Computed values of mean nearest-neighbour distance and density for crystals that contain hafnium

The table below lists the mean nearest-neighbour distance and density of 19 crystals that contain hafnium, as calculated with BEEF-vdW in VASP. The column of mean atomic masses was derived from the formulas, not from the calculations.

```
crystal           mean atomic mass (u)  mean nearest-neighbour distance (Å)  density (g/cm³)
HfPtSi (Pnma)                      134                                 2.57             13.7
HfWSi (Pnma)                       130                                 2.59             13.0
HfRuSi (Pnma)                      103                                 2.56             10.7
HfWN2 (P-6)                         98                                 2.10             13.8
BaHf2PbO6 (Imm2)                    80                                 2.19              9.0
HfTaVN3 (P-6)                       75                                 2.11             11.2
HfNiSi2 (Pmn2_1)                    73                                 2.46              8.6
HfO2 (Pca2_1)                       70                                 2.06             10.3
HfO2 (P4_2/nmc)                     70                                 2.06             10.3
HfNb2C3 (P-3m1)                     67                                 2.26              9.5
Hf3SnO8 (I-42m)                     65                                 2.04              9.4
Zr3HfCN3 (Pm-3m)                    63                                 2.31              8.6
HfSnO4 (I4_1/a)                     60                                 2.03              8.5
HfSn3O8 (I-42m)                     55                                 2.04              7.7
Zr3HfO8 (P1)                        48                                 2.09              6.7
HfTi3N4 (I4/mmm)                    47                                 2.16              7.7
HfTi3CN3 (Pm-3m)                    47                                 2.18              7.5
ZrHfGe2O8 (I-4)                     45                                 1.85              7.0
HfTiGe2O8 (I-4)                     42                                 1.84              6.7
```

The mean nearest-neighbour distance ranges from 1.84 Å for HfTiGe2O8 to 2.59 Å for HfWSi. A tendency can be seen in the table: where the mean nearest-neighbour distance is larger, the mean atomic mass is usually higher too. The trend does not hold for Zr3HfCN3 and HfWN2: although Zr3HfCN3 has the larger mean nearest-neighbour distance of the two (2.31 Å against 2.10 Å), its mean atomic mass of 63 u is lower than the 98 u of HfWN2. A second departure from the trend is seen for HfTi3N4 and Hf3SnO8. Here the larger mean nearest-neighbour distance is held by HfTi3N4, at 2.16 Å as opposed to 2.04 Å, whereas its mean atomic mass of 47 u is lower than the value of 65 u calculated for Hf3SnO8. With mean nearest-neighbour distance values of 2.10 Å and 2.09 Å, HfWN2 and Zr3HfO8 are nearly matched, but the mean atomic mass of HfWN2 (98 u) differs clearly from that of Zr3HfO8 (48 u).